Using r2SCAN in GPAW, we obtain the minimum direct gap and formation energy of 11 crystals of space group I4/mcm. The table below lists the results. The formula fixes the mean atomic mass, so this column does not depend on the calculations.

```
crystal   minimum direct gap (eV)  formation energy (eV/atom)  mean atomic mass (u)
HgPbSe2                      0.35                      -0.337                 141.4
TlPbBr3                      2.29                      -1.104                 130.3
CdPbSe2                      0.27                      -0.570                 119.4
KPb2Br5                      3.45                      -1.432                 106.6
MgPbSe2                      0.30                      -0.914                  97.4
Cs3ZnBr5                     4.40                      -1.882                  96.0
K4PbTe3                      1.35                      -0.952                  93.3
KSn2Br5                      2.81                      -1.259                  84.5
MgPbS2                       0.30                      -1.007                  73.9
SrSnO3                       2.55                      -2.481                  50.9
CaTiO3                       2.75                      -3.408                  27.2
```

The minimum direct gap ranges from 0.27 eV for CdPbSe2 to 4.40 eV for Cs3ZnBr5. In most cases, a crystal with a larger minimum direct gap has a lower formation energy. An exception is KPb2Br5: its minimum direct gap of 3.45 eV is larger than that of SrSnO3 (2.55 eV), while its formation energy of -1.432 eV/atom is higher than that of SrSnO3 (-2.481 eV/atom). The same happens for Cs3ZnBr5 and CaTiO3. Here Cs3ZnBr5 has the larger minimum direct gap of the two, 4.40 eV against 2.75 eV for CaTiO3, and yet its formation energy is higher, at -1.882 eV/atom compared with -3.408 eV/atom. For the crystals that contain selenium, 3 in number, the mean minimum direct gap is 0.31 eV, while the remaining crystals average 2.49 eV.